Table of density of states near the Fermi level and maximum atomic spin moment for point defects in crystals that contain cobalt

This table gives density of states near the Fermi level and maximum atomic spin moment for 10 point defects in crystals that contain cobalt. The values are not measured. They were calculated with PBE, using VASP 6.6.1.

| crystal | crystal structure | defect | DOS within 0.4 eV of the Fermi level (states/eV per atom) | max. spin moment of an atom (μB) |
|---|---|---|---|---|
| Mn3Co3Sn2 | Amm2 | 16.7% Ti | 1.051 | 2.8 |
| CoIr | P4/nmm | 25% Mn | 1.257 | 2.7 |
| FeCo6Ni5 | P3m1 | 5% Pd | 1.065 | 2.5 |
| CoNiPdPt | Pmmm | 25% Al | 1.306 | 1.9 |
| Co2Pd | I4/mmm | 11.1% Ni | 1.064 | 1.8 |
| Co3Cu | P-6m2 | 16.7% Ni | 1.025 | 1.7 |
| LiCo2 | P6_3/mmc | 12.5% Ni | 1.019 | 1.7 |
| Co2Cu3 | R-3m | 7.14% Ni | 0.871 | 1.6 |
| Al2Co | CdI2 type | Co-on-Al antisite, cell of 27 atoms | 0.725 | 0.9 |
| Al2CoPt | P4/mmm | Zn-doped, cell of 32 atoms | 0.385 | 0.8 |

As a rule of thumb for this table, the higher the density of states near the Fermi level, the larger the maximum atomic spin moment. Not every pair of crystals follows it. The tendency does not hold for CoNiPdPt with 25% Al and Mn3Co3Sn2 with 16.7% Ti. For CoNiPdPt with 25% Al, the density of states near the Fermi level is 1.306 states/eV per atom and the maximum atomic spin moment is 1.9 μB. For Mn3Co3Sn2 with 16.7% Ti, they are 1.051 states/eV per atom and 2.8 μB. So CoNiPdPt with 25% Al has the higher density of states near the Fermi level but the smaller maximum atomic spin moment.